This entry covers 10 crystals of three elements. Their densities of states near the Fermi level come from r2SCAN calculations run in VASP. Each crystal structure had first been relaxed with PBEsol, and these calculations build on that. The mean atomic mass in the table is not a calculated result. It follows directly from the formula.

| crystal | structure | DOS within 0.2 eV of the Fermi level (states/eV per atom) | mean atomic mass (u) |
|---|---|---|---|
| Li2CuN | P3m1 | 0.09 | 22.86 |
| CrMoB8 | C2/m | 0.09 | 23.44 |
| FeCoB2 | Pmc2_1 | 0.35 | 34.10 |
| Al6CoCu2 | P-3m1 | 0.37 | 38.66 |
| NiAgSi4 | P4/mmm | 0.34 | 46.48 |
| Zr4CN3 | R-3m | 0.28 | 52.37 |
| Co2IrSi3 | P4/mmm | 0.63 | 65.72 |
| HfNb2N3 | P-3m1 | 0.40 | 67.72 |
| AgAuSn8 | C222 | 0.42 | 125.45 |
| Au3IrN | Pm-3m | 0.64 | 159.43 |

Crystals with a higher mean atomic mass mostly have a higher density of states near the Fermi level as well. Zr4CN3 does not fit this tendency. Its mean atomic mass is higher than that of FeCoB2 (52.37 u against 34.10 u), yet its density of states near the Fermi level is lower (0.28 states/eV per atom against 0.35 states/eV per atom).